Listed below are 8 crystals that contain tellurium with their effective hole mass, shear modulus, volume per atom and Poisson's ratio. All values were calculated with optPBE-vdW, using VASP.

| crystal | structure | hole mass (mₑ) | shear modulus (GPa) | volume per atom (Å³) | Poisson's ratio |
|---|---|---|---|---|---|
| SiTeS | Ima2 | 1.07 | 5.58 | 32.0 | 0.292 |
| SiSbTe3 | R-3 | 0.64 | 11.03 | 34.1 | 0.264 |
| NaAlTe2 | I-42d | 0.48 | 7.48 | 34.5 | 0.352 |
| Al2Si2TeS | P2/m | 0.43 | 14.39 | 25.3 | 0.301 |
| ZnBeTe2 | P3m1 | 0.30 | 27.57 | 26.4 | 0.258 |
| NaZn2AlTe4 | I-42m | 0.29 | 11.81 | 32.4 | 0.345 |
| Zn2AlAgTe4 | I-42m | 0.20 | 18.20 | 30.9 | 0.310 |
| Zn2AlAuTe4 | I-42m | 0.14 | 19.33 | 30.6 | 0.310 |

A larger volume per atom tends to go with a lower shear modulus, though not in every case. SiSbTe3 goes against this. Its volume per atom is larger than that of SiTeS (34.1 Å³ against 32.0 Å³), yet its shear modulus is higher (11.03 GPa against 5.58 GPa). Of the crystals listed, NaAlTe2 has the largest volume per atom (34.5 Å³). The smallest belongs to Al2Si2TeS (25.3 Å³).